Listed below are 11 crystals of space group Imm2 that contain antimony, each with its mean nearest-neighbour distance and formation energy, all calculated with PET-MAD-S 1.6 as implemented in UPET 0.3.1.

\begin{tabular}{lrr}
\hline
crystal & mean nearest-neighbour distance (Å) & formation energy (eV/atom) \\
\hline
BiSbTe2Se & 3.04 & -0.0499 \\
GaIn4Sb3As2 & 2.64 & -0.2787 \\
TaNbSb2 & 2.80 & -0.0769 \\
InAu2Sb3 & 2.70 & -0.0095 \\
Al2Ga3Sb2As3 & 2.50 & -0.3917 \\
Al4GaSb5 & 2.67 & -0.2560 \\
Al2InSb3 & 2.69 & -0.2508 \\
Ga5SbP4 & 2.39 & -0.4265 \\
CaZrSi2Sb2 & 2.74 & -0.2081 \\
GeSb2Te3Se & 2.77 & -0.0270 \\
GaIn2SbAs2 & 2.60 & -0.3144 \\
\hline
\end{tabular}

As a rule, though with some exceptions, the crystals with a larger mean nearest-neighbour distance are also those with a higher formation energy. TaNbSb2 departs from this trend. Its mean nearest-neighbour distance is larger than that of InAu2Sb3 (2.80 Å against 2.70 Å), yet its formation energy is lower (-0.0769 eV/atom against -0.0095 eV/atom). The mean nearest-neighbour distance ranges from 2.39 Å for Ga5SbP4 to 3.04 Å for BiSbTe2Se. InAu2Sb3 and Al2InSb3 have nearly the same mean nearest-neighbour distance, 2.70 Å and 2.69 Å, yet clearly different values of formation energy, -0.0095 eV/atom and -0.2508 eV/atom.